Calculated volume per atom and formation energy for crystals of three elements

Below you'll find 12 crystals of three elements with their volume per atom and formation energy. These are calculated values. The method was PET-OMat-S, run in UPET 0.3.1.

```
crystal,structure,volume per atom (Å³),formation energy (eV/atom)
Mn2NiAu,P4/mmm,14.3,-0.03
ScGaN2,P-6m2,12.6,-0.99
RuMo2N3,P-6m2,10.3,-0.06
CuPtIr,P3m1,14.1,0.03
MnCoP,P-62m,11.3,-0.64
Ru6WMo,P-6m2,14.3,-0.06
AlCo2Si2,P-3m1,12.5,-0.53
Zr2CN,R-3m,12.6,-1.42
Ga2HgAs2,Cmmm,22.1,0.10
TiTaSi2,Cmmm,15.4,-0.37
InCoNi,P3m1,13.9,0.12
Sc2Te2Se,P-6m2,30.9,-1.20
```

Sc2Te2Se comes out with the largest volume per atom, 30.9 Å³. At the other end is RuMo2N3, with 10.3 Å³. I see no clear relation between volume per atom and formation energy in this table.